The following bulk modulus and volume per atom of 10 crystals of space group F-43m were calculated with MACE at the MACE-MPA-0 level.

| crystal | bulk modulus (GPa) | volume per atom (Å³) |
|---|---|---|
| Mn2FeSb | 121.0 | 13.574 |
| Si8Ge7C | 67.8 | 20.283 |
| BaSrHfTaO6 | 154.8 | 14.155 |
| SnSiO4 | 100.8 | 22.928 |
| NiCuAgSn | 108.7 | 15.396 |
| Si7Ge8Sn | 70.1 | 22.477 |
| KBaNbSnO6 | 138.4 | 13.982 |
| ZnIn4CuO8 | 122.4 | 13.213 |
| ScTaIr6B | 319.4 | 14.350 |
| CuRu2P2I2 | 56.4 | 22.043 |

As a rule, though not strictly, the bulk modulus falls as the volume per atom rises in this table. ScTaIr6B and Mn2FeSb go against this tendency: ScTaIr6B has the larger volume per atom (14.350 Å³ against 13.574 Å³), yet its bulk modulus is higher (319.4 GPa against 121.0 GPa). Another counterexample comes from BaSrHfTaO6, whose volume per atom (14.155 Å³) is larger than that of ZnIn4CuO8 (13.213 Å³). Its bulk modulus, however, is higher, at 154.8 GPa versus 122.4 GPa for ZnIn4CuO8. The mean bulk modulus is 79.6 GPa for the 3 crystals that contain silicon and 145.9 GPa for all others. A close volume per atom, 14.155 Å³ against 14.350 Å³, does not give BaSrHfTaO6 and ScTaIr6B a close bulk modulus, which is 154.8 GPa against 319.4 GPa.